**Table of ionisation energy, band gap and electron affinity for films with (110) faces**

For 8 films with (110) faces, the ionisation energy, band gap and electron affinity were calculated with PBE+D3(BJ), using Quantum ESPRESSO 7.5, and the results are collected in the following table. The crystal structures had been relaxed with PBE before these calculations.

```
crystal,crystal structure,film,ionisation energy (eV),band gap (eV),electron affinity (eV)
NaCl(110),rock salt,8.1 Å,6.357,4.31,2.0
RbNaHI(110),P4mm,12.3 Å,4.686,3.14,1.6
SiC(110),zinc blende,"4.6 Å, H-capped",5.238,2.72,2.5
MgO(110),rock salt,7.5 Å,4.630,1.88,2.7
K4Na2Te3(110),–,"8 Å, K at the surface",3.546,1.78,1.8
SnO2(110),I-42d,10.3 Å,7.802,1.71,6.1
CdO(110),zinc blende,3.6 Å,5.696,1.05,4.6
Sn2H(110),–,"9 Å, H-capped, H at the surface",4.574,0.28,4.3
```

NaCl(110) shows the largest band gap in the table (4.31 eV), while the smallest belongs to Sn2H(110) (0.28 eV). A tendency can be seen in the table: a larger band gap mostly comes with a smaller electron affinity. Not every pair follows this pattern. For SiC(110) the band gap is 2.72 eV and for K4Na2Te3(110) it is 1.78 eV, so SiC(110) has the larger band gap, yet the electron affinity of SiC(110), 2.5 eV, is larger than the 1.8 eV of K4Na2Te3(110). A further exception is found when SnO2(110) is compared with Sn2H(110): SnO2(110) has the larger band gap (1.71 eV against 0.28 eV), yet its electron affinity is larger than that of Sn2H(110) (6.1 eV against 4.3 eV). A mean band gap of 3.08 eV is found for the 3 crystals that contain sodium, compared with 1.53 eV for the rest.